A table of density and volume per atom for crystals that contain scandium

For this exercise we took 6 crystals that contain scandium and calculated their density and volume per atom with rev-vdW-DF2, using VASP. The results are in the table. The mean atomic mass in the table was not a result of the calculations. It followed directly from the chemical formula.

```
crystal,structure,density (g/cm³),volume per atom (Å³),mean atomic mass (u)
ScGe2AsO5,P3m1,4.36,14.615,38.35
ScGe2SbO5,P3m1,4.90,14.758,43.55
ScB5As6,Amm2,4.72,16.093,45.71
ScGe2BiO5,P3m1,6.09,14.527,53.24
Sc2Ge2Te5,P3m1,5.64,28.584,97.02
ScGe2BiSb2Te8,R3m,6.31,31.272,118.82
```

Looking down the density column, we found the largest value for ScGe2BiSb2Te8 (6.31 g/cm³) and the smallest for ScGe2AsO5 (4.36 g/cm³). When we sorted the crystals by density, the mean atomic mass mostly rose along with it: where the density was higher, the mean atomic mass was usually higher too.

The trend did not hold for every pair. ScGe2SbO5 had the higher density (4.90 g/cm³ against 4.72 g/cm³), yet its mean atomic mass (43.55 u) was lower than that of ScB5As6 (45.71 u). At first it may seem odd that ScB5As6 was less dense than ScGe2SbO5 while having heavier atoms. The explanation was the space each atom occupied, 16.093 Å³ for ScB5As6 against 14.758 Å³ for ScGe2SbO5. Density is mean atomic mass divided by volume per atom, and here the volume won. The density increased steadily along the series ScGe2AsO5 4.36 g/cm³, ScGe2SbO5 4.90 g/cm³, ScGe2BiO5 6.09 g/cm³, where one element went down its group of the periodic table. Whether all of these crystals can be made was not something these calculations revealed. Some of them are found only on paper.